Crystals of four elements: formation energy and density

12 crystals of four elements, each with its formation energy and density. The numbers come from my PBEsol calculations in the unnamed code.

```
crystal	structure	formation energy (eV/atom)	density (g/cm³)
SrCaTi2O6	P4/mmm	-3.2208	4.6
TiRuW2O8	Cm	-2.0093	7.9
Sr3Ru2SnO9	P4/mmm	-1.9759	6.5
BiSbP2O8	Pm	-1.9691	5.4
ScFeBi2O6	P4/mmm	-1.6222	8.5
Ti3TaAl2N2	P3m1	-1.1714	6.5
ScAlInN3	P3m1	-0.9776	5.9
CsAg2ICl2	P2_1/m	-0.9679	4.8
HfPdRuSi2	I-4m2	-0.7551	9.7
HfCoSiGe	Pm	-0.4313	9.4
Ge3SnTe2Se2	Cm	-0.2056	6.2
AlGaPN	I-4m2	0.0227	4.6
```

The formation energy ranges from −3.2208 eV/atom for SrCaTi2O6 to 0.0227 eV/atom for AlGaPN. I find no clear relation between the formation energy and the density in this table.